The table lists the elastic constant C33 and maximum zone-centre phonon frequency without LO shift of 9 crystals of space group R-3m that contain copper, calculated with PET-OMat-S in UPET 0.3.1.

```
crystal     C33 (GPa)  max. phonon at Γ, no LO shift (cm⁻¹)
Ni4CuAuSn2     228.67                                   210
Ni4CuAgSn2     230.66                                   216
CrFeCu4Ge2     186.24                                   220
CuPTe2          82.76                                   261
Cu5Ru          288.29                                   262
CoCu3          265.02                                   262
Co3Cu4         283.95                                   265
FeCu           274.76                                   269
Al2Co2Cu       266.19                                   367
```

Values of the maximum zone-centre phonon frequency without LO shift range from 210 cm⁻¹ for Ni4CuAuSn2 to 367 cm⁻¹ for Al2Co2Cu. Crystals with a higher maximum zone-centre phonon frequency without LO shift tend to have a higher elastic constant C33 as well, though not without exceptions. One departure from this is found for Al2Co2Cu compared with Cu5Ru. The maximum zone-centre phonon frequency without LO shift is higher for Al2Co2Cu (367 cm⁻¹ against 262 cm⁻¹), but the elastic constant C33 is lower (266.19 GPa against 288.29 GPa). Averaged over the 3 crystals that contain cobalt, the maximum zone-centre phonon frequency without LO shift is 298 cm⁻¹. For the remaining crystals the average is 240 cm⁻¹.